### Films that contain niobium, calculated density of states near the Fermi level and work function

Below are density of states near the Fermi level and work function of 11 films that contain niobium. We calculated them with CP2K at the PBEsol level. The crystal structures were relaxed beforehand with r2SCAN.

\begin{tabular}{lrrrr}
\hline
crystal & crystal structure & film & DOS within 0.2 eV of the Fermi level (states/eV per atom) & work function (eV) \\
\hline
Nb2Ni(101) & I4/mcm & 11.4 Å & 1.2 & 4.23 \\
Ta2NbP3(10-10) & P-62m & 14.8 Å & 0.4 & 4.43 \\
NbAsP(100) & C2/m & 4.0 Å & 0.6 & 4.36 \\
TiNbSi3Ge(100) & C2 & 8.4 Å & 0.5 & 4.53 \\
NbW2Mo3(100) & C2/m & 4.7 Å & 1.3 & 4.20 \\
NbWMo(010) & Fmm2 & 6.8 Å & 1.0 & 4.87 \\
Hf2NbVN4(010) & Cm & 7.8 Å & 0.4 & 3.61 \\
NbW4(110) & I4/mmm & 6.7 Å & 1.0 & 4.97 \\
Nb2CN(100) & Imm2 & 6.0 Å & 0.7 & 4.06 \\
HfTa2NbC4(010) & C2/m & 6.3 Å & 0.4 & 4.18 \\
Nb2SbC(11-20) & P6\_3/mmc & 8.3 Å & 0.6 & 4.34 \\
\hline
\end{tabular}

Sorting by density of states near the Fermi level does not bring any clear order into the work function. The mean density of states near the Fermi level is 1.1 states/eV per atom for the 3 crystals that contain tungsten. It is 0.6 states/eV per atom for all other entries.